Collected below are the formation energy and density of states near the Fermi level of 13 crystals of three elements, obtained from r2SCAN+D3(BJ) calculations carried out with VASP.

| crystal | structure | formation energy (eV/atom) | DOS within 0.2 eV of the Fermi level (states/eV per atom) |
|---|---|---|---|
| NbTeS | P-6m2 | -0.8444 | 1.099 |
| ReSeS | R3m | -0.2591 | 0.910 |
| ReTeS | P-6m2 | -0.0648 | 0.808 |
| ReMoS4 | R3m | -0.7172 | 0.594 |
| NbPtS4 | P2/m | -0.7351 | 0.571 |
| TaPtTe4 | P2/m | -0.2857 | 0.562 |
| NbSi2Bi | P6_3mc | 0.6979 | 0.422 |
| Pt3Te4Se2 | Cm | -0.4244 | 0.300 |
| CuSnO2 | P4mm | -0.9254 | 0.293 |
| HfPtTe4 | P2/m | -0.5900 | 0.261 |
| SnTeSe | P2_1/m | -0.2632 | 0.143 |
| NbAsS4 | Cm | -0.5403 | 0.083 |
| InBP2 | P3m1 | 0.0773 | 0.053 |

The highest density of states near the Fermi level in the table, 1.099 states/eV per atom, belongs to NbTeS, whereas InBP2 has the lowest, 0.053 states/eV per atom. In this set, knowing the density of states near the Fermi level of a crystal says little about its formation energy. The 3 crystals that contain rhenium have a mean density of states near the Fermi level of 0.771 states/eV per atom, compared with 0.379 states/eV per atom for the rest.